### Table of volume per atom and lattice parameter c for crystals of space group R3 that contain oxygen

The table below lists volume per atom and lattice parameter c for 8 crystals of space group R3 that contain oxygen, all calculated with LDA in CP2K 2026.2. LDA usually gives volumes slightly smaller than measured, and so densities slightly too high. As with all calculations of this kind, the results do not show whether each crystal can be made, and some exist only on paper.

| crystal | volume per atom (Å³) | c (Å) |
|---|---|---|
| Sc3GaO6 | 10.787 | 13.826 |
| Sc2GaInO6 | 11.146 | 14.017 |
| ZrMn2PbO6 | 11.329 | 14.102 |
| MgCdGe2O6 | 10.292 | 14.180 |
| CdBiO3 | 14.164 | 14.581 |
| Ag2BiPO6 | 12.139 | 14.601 |
| Ag2BiAsO6 | 12.794 | 14.900 |
| Ag2BiSbO6 | 13.564 | 14.951 |

Between MgCdGe2O6, at 10.292 Å³, and CdBiO3, at 14.164 Å³, lie all other volumes per atom of the table. In most cases, a crystal whose lattice parameter c is larger also has a larger volume per atom. Against the trend, MgCdGe2O6 combines a larger lattice parameter c than Sc2GaInO6 (14.180 Å versus 14.017 Å) with a smaller volume per atom (10.292 Å³ versus 11.146 Å³).